**Properties of platinum-doped crystals: density of states near the Fermi level, change in volume per atom and distance to the site's neighbours**

For each of 7 platinum-doped crystals, the table records the density of states near the Fermi level, change in volume per atom and distance to the site's neighbours as calculated with r2SCAN in the unnamed code.

| crystal | crystal structure | defect | DOS within 0.4 eV of the Fermi level (states/eV per atom) | change in volume (%) | mean distance to neighbours (Å) |
|---|---|---|---|---|---|
| Co2NiS4 | spinel | Pt-doped, cell of 28 atoms | 0.508 | 2.3 | 2.364 |
| CoNi3Si4 | Pm | Pt-doped, cell of 32 atoms | 0.269 | 1.8 | 2.546 |
| Ni3Cu3Sn2 | Pmm2 | Pt-doped, cell of 32 atoms | 0.504 | 1.0 | 2.708 |
| AlRh | CsCl type | Pt-doped, cell of 32 atoms | 0.361 | 0.5 | 2.615 |
| Cr3Rh | Pm-3n | Pt-doped, cell of 32 atoms | 1.360 | 0.4 | 2.602 |
| AlPd | CsCl type | Pt-doped, cell of 32 atoms | 0.321 | 0.1 | 2.641 |
| ThPd2Si2 | I4/mmm | Pt-doped, cell of 25 atoms | 0.446 | 0.0 | 2.480 |

No crystal in the table exceeds the distance to the site's neighbours of Pt-doped Ni3Cu3Sn2, which is 2.708 Å, and none falls below that of Pt-doped Co2NiS4, which is 2.364 Å. No consistent connection between the distance to the site's neighbours and the change in volume per atom can be seen among these crystals.